For this exercise I calculated the band gaps of 7 crystals that contain titanium with HSE03, running VASP 6.6.1, and collected the results in the table below. Before these calculations, I relaxed the crystal structures with a different method, LDA. I did not calculate the mean atomic mass. It comes directly from the chemical formula.

| crystal | structure | band gap (eV) | mean atomic mass (u) |
|---|---|---|---|
| BaTiO3 | cubic perovskite | 3.0 | 47 |
| TiO2 | I4_1/amd | 3.3 | 27 |
| HfTiO4 | I-4m2 | 3.6 | 48 |
| TiO2 | C2/m | 4.1 | 27 |
| HfTiO4 | P2/c | 4.3 | 48 |
| ZrHf2TiO8 | P-42m | 4.9 | 52 |
| MgTiO3 | R-3 | 5.0 | 24 |

In this table, band gap and mean atomic mass are not related in any clear way. The largest band gap in the table belongs to MgTiO3 (5.0 eV), the smallest to BaTiO3 (3.0 eV).